### Crystals that contain tungsten: calculated density and minimum optical phonon frequency

For 13 crystals that contain tungsten, the density and minimum optical phonon frequency listed here were calculated with r2SCAN, using VASP 6.6.1. As for the mean atomic mass, it follows from the formula and involves no calculation.

```
crystal          structure  density (g/cm³)  mean atomic mass (u)  min. optical phonon at Γ (cm⁻¹)
AlWS4                 Cmmm             4.94                  56.5                          −156.13
WO3                 P4/nmm             6.87                  58.0                          −155.99
Ba2CaWO6             Fm-3m             6.61                  59.5                           −81.83
SrWO3     cubic perovskite             8.35                  63.9                           103.29
Hf3WO8                Immm             9.63                  70.6                            48.62
Hf2WC3              I4/mmm            13.73                  96.1                           118.84
VW                    Cmmm            13.30                 117.4                           221.30
WMo2                  Fmmm            13.16                 125.2                           131.44
NbW                  Fd-3m            13.70                 138.4                           171.43
RhW                 P4/mmm            16.36                 143.4                           136.57
W2Mo                 P-3m1            16.15                 154.5                           164.11
TaW2Mo               F-43m            16.42                 161.1                           171.50
W3Mo                 Fm-3m            16.90                 161.9                           175.07
```

Where the mean atomic mass is higher, the minimum optical phonon frequency is usually higher too. One exception is W2Mo: its mean atomic mass is higher than that of VW (154.5 u against 117.4 u), yet its minimum optical phonon frequency, 164.11 cm⁻¹, is lower than that of VW, 221.30 cm⁻¹. Where the table lists a negative phonon frequency, the frequency is in fact imaginary, which shows that the structure cannot be stable in this form.